**Shear modulus, elastic constant C12 and minimum optical phonon frequency across a set of crystals of space group I4/mmm**

For 9 crystals of space group I4/mmm we list here the shear modulus, elastic constant C12 and minimum optical phonon frequency, which were obtained from calculations with PET-OMAD-S, carried out in UPET.

| crystal | shear modulus (GPa) | C12 (GPa) | min. optical phonon at Γ (cm⁻¹) |
|---|---|---|---|
| Al2In | 10.87 | 42.65 | 35 |
| Y2Sc2GaN5 | 122.45 | 63.56 | -186 |
| SrRu2P2 | 56.59 | 89.20 | 101 |
| Ca4Sb2O | 33.92 | 29.51 | 76 |
| Li2PdH4 | 14.88 | 7.76 | 243 |
| ZrCo2Si2 | 106.70 | 127.08 | 171 |
| Ca4As2O | 42.78 | 25.64 | 103 |
| Ta3NbC4 | 148.99 | 133.02 | 76 |
| Ca4P2O | 45.79 | 25.65 | 103 |

The elastic constants C12 range from 7.76 GPa for Li2PdH4 up to 133.02 GPa for Ta3NbC4. The elastic constant C12 and the shear modulus tend to go together: where the elastic constant C12 is higher, the shear modulus is mostly higher as well. The tendency does not hold everywhere. Compared with Ca4As2O, Al2In has the higher elastic constant C12 (42.65 GPa against 25.64 GPa) but a shear modulus that is lower, 10.87 GPa against 42.78 GPa.

Negative values in the phonon table are to be read as imaginary frequencies, which signal that the structure in this form does not correspond to a stable arrangement.